Maximum atomic spin moment and density of states near the Fermi level in a set of sheets that contain sulfur

The table below gives the maximum atomic spin moment and density of states near the Fermi level of 7 sheets that contain sulfur, calculated with LDA in CP2K 2026.2.

```
crystal                   form  max. spin moment of an atom (μB)  DOS within 0.2 eV of the Fermi level (states/eV per atom)
VSbS4             single layer                               0.0                                                      0.350
MnS2              single layer                               2.9                                                      0.378
MnSiS3            single layer                               2.6                                                      0.418
Cr3S4             single layer                               3.3                                                      0.519
V3Se4S2           single layer                               0.6                                                      0.599
V2Se3S            single layer                               0.5                                                      0.696
VS2      turned 180°, S over V                               0.3                                                      0.854
```

Knowing the density of states near the Fermi level of a crystal here says little about its maximum atomic spin moment.